The table lists the maximum zone-centre phonon frequency without LO shift, bulk modulus, shear modulus and elastic constant C13 of 17 crystals of three elements, calculated with PET-OMat-S in UPET.

```
crystal   structure  max. phonon at Γ, no LO shift (cm⁻¹)  bulk modulus (GPa)  shear modulus (GPa)  C13 (GPa)
PdIr4Si       P-6m2                                 263.9               270.7                34.25     151.90
W2SiN        P4/mmm                                 500.3               232.2                53.63      95.46
VWC2           P3m1                                 648.3               216.2                33.58     199.81
NbVO4        I4_1md                                 785.2               193.9                76.87     133.78
Ti3CN           R-3                                 631.7               193.1               112.20     109.03
Si4PbC5       I-4m2                                 848.2               176.7               142.74     105.81
Fe4Si3Sn         R3                                 411.9               150.8                87.35      87.64
PdRuSi4      P4/mmm                                 340.4               147.0                17.74     140.47
NbAl2Co       I-4m2                                 373.3               144.2                40.41     119.72
Ru4SiC3          R3                                 680.4               139.7                39.02      94.35
TiCu2Au      P4/mmm                                 226.1               135.5                35.32     117.63
CoAgSn2       P-3m1                                 200.3                77.0                26.45      52.37
Al2B3Sb5        R3m                                 568.5                66.1                36.44      43.24
Si3GeSn4        R3m                                 433.2                46.4                19.67      36.17
Lu3Te3N       P-62m                                 664.6                44.0                15.99      21.12
ScAlSb2        P3m1                                 287.0                42.4                 9.20      35.35
CaLi9Co2     P6/mmm                                 391.9                19.7                 9.18       9.23
```

VWC2 has the highest elastic constant C13 in the table, 199.81 GPa. The lowest is that of CaLi9Co2, 9.23 GPa. The table shows a broad positive relation between elastic constant C13 and bulk modulus: a higher elastic constant C13 usually accompanies a higher bulk modulus. A deviation: PdRuSi4 has elastic constant C13 140.47 GPa and bulk modulus 147.0 GPa, while W2SiN has elastic constant C13 95.46 GPa and bulk modulus 232.2 GPa. Although the elastic constant C13 of PdRuSi4 is higher, its bulk modulus is lower.